Calculated Young's modulus, basal-plane Drude plasma energy, transverse speed of sound and basal-plane product of resistivity and mean free path of crystals of space group P4/mmm

We start with a table of 12 crystals of space group P4/mmm. Its columns show the Young's modulus, basal-plane Drude plasma energy, transverse speed of sound and basal-plane product of resistivity and mean free path, each calculated with the unnamed code at the PBEsol level.

```
crystal   Young's modulus (GPa)  basal-plane Drude plasma energy (eV)  transverse speed of sound (km/s)  basal-plane product of resistivity and mean free path (×10⁻¹⁶ Ω m²)
ZrTaC2                      505                                   6.3                               4.5                                                               10.100
Ru3WSi2                     366                                   6.3                               3.5                                                                8.522
CuRu3                       359                                   7.9                               3.4                                                                4.159
TiAlMo2                     200                                   3.2                               3.3                                                               18.065
Ti3AlCu2                    145                                   4.8                               3.1                                                                7.373
TaAlIr2                     366                                   6.7                               2.9                                                                8.658
NbAl2Ir                     199                                   6.1                               2.8                                                                9.054
NbIr                        311                                   8.0                               2.8                                                                5.571
AgMo3                       181                                   5.6                               2.5                                                                7.070
AuPd                        135                                   6.8                               1.7                                                                8.155
La2CuAu                      53                                   5.3                               1.5                                                                9.261
AuPdSn4                      25                                   6.7                               1.0                                                               11.012
```

The transverse speed of sound ranges from 1.0 km/s for AuPdSn4 up to 4.5 km/s for ZrTaC2. Broadly speaking, where the Young's modulus is higher, the transverse speed of sound is higher as well. Not every pair follows this. The transverse speed of sound of NbIr (2.8 km/s) is lower than that of Ti3AlCu2 (3.1 km/s), even though NbIr has a higher Young's modulus, 311 GPa against 145 GPa. The same thing happens with TaAlIr2 and TiAlMo2. Although TaAlIr2 has a higher Young's modulus than TiAlMo2 (366 GPa versus 200 GPa), its transverse speed of sound is lower (2.9 km/s versus 3.3 km/s). The mean transverse speed of sound is 1.4 km/s for the 3 crystals that contain gold, and 3.2 km/s for those that do not.